**Crystals of three elements compared by mean nearest-neighbour distances**

Below you'll find mean nearest-neighbour distances for 11 crystals of three elements. These are calculated values (HSE06+D3, run in VASP 6.6.1). The mean atomic mass isn't a calculated result. It follows directly from the formula.

```json
[
  {"crystal": "ZrHfS4", "structure": "P2/m", "mean nearest-neighbour distance (Å)": 2.5367, "mean atomic mass (u)": 66.3},
  {"crystal": "Sb5As3Se12", "structure": "Pm", "mean nearest-neighbour distance (Å)": 2.5337, "mean atomic mass (u)": 89.1},
  {"crystal": "Ca2Al2Se5", "structure": "P-3m1", "mean nearest-neighbour distance (Å)": 2.5261, "mean atomic mass (u)": 58.8},
  {"crystal": "WMoSe4", "structure": "P-6m2", "mean nearest-neighbour distance (Å)": 2.5103, "mean atomic mass (u)": 99.3},
  {"crystal": "WMoSe4", "structure": "Amm2", "mean nearest-neighbour distance (Å)": 2.5096, "mean atomic mass (u)": 99.3},
  {"crystal": "PtSn3S8", "structure": "P-3m1", "mean nearest-neighbour distance (Å)": 2.4548, "mean atomic mass (u)": 67.3},
  {"crystal": "NbInF8", "structure": "Amm2", "mean nearest-neighbour distance (Å)": 1.9670, "mean atomic mass (u)": 36.0},
  {"crystal": "NbAlF8", "structure": "Amm2", "mean nearest-neighbour distance (Å)": 1.7554, "mean atomic mass (u)": 27.2},
  {"crystal": "AgC2N3", "structure": "Cmcm", "mean nearest-neighbour distance (Å)": 1.3287, "mean atomic mass (u)": 29.0},
  {"crystal": "MgH6C2", "structure": "P2_1/c", "mean nearest-neighbour distance (Å)": 1.2156, "mean atomic mass (u)": 6.0},
  {"crystal": "H3SeC4", "structure": "P2_1/c", "mean nearest-neighbour distance (Å)": 1.2140, "mean atomic mass (u)": 16.3}
]
```

The largest mean nearest-neighbour distance here belongs to ZrHfS4, at 2.5367 Å. The smallest mean nearest-neighbour distance belongs to H3SeC4, at 1.2140 Å. Going up in mean atomic mass, the mean nearest-neighbour distance mostly goes up as well: a higher mean atomic mass tends to come with a larger mean nearest-neighbour distance. One exception is WMoSe4 (Amm2) compared with ZrHfS4: the mean atomic mass of WMoSe4 (Amm2) is higher (99.3 u against 66.3 u), but its mean nearest-neighbour distance is smaller, at 2.5096 Å against 2.5367 Å. The same thing happens with PtSn3S8 and Ca2Al2Se5. The mean atomic mass of PtSn3S8 is higher than that of Ca2Al2Se5 (67.3 u vs. 58.8 u), yet its mean nearest-neighbour distance is smaller (2.4548 Å vs. 2.5261 Å).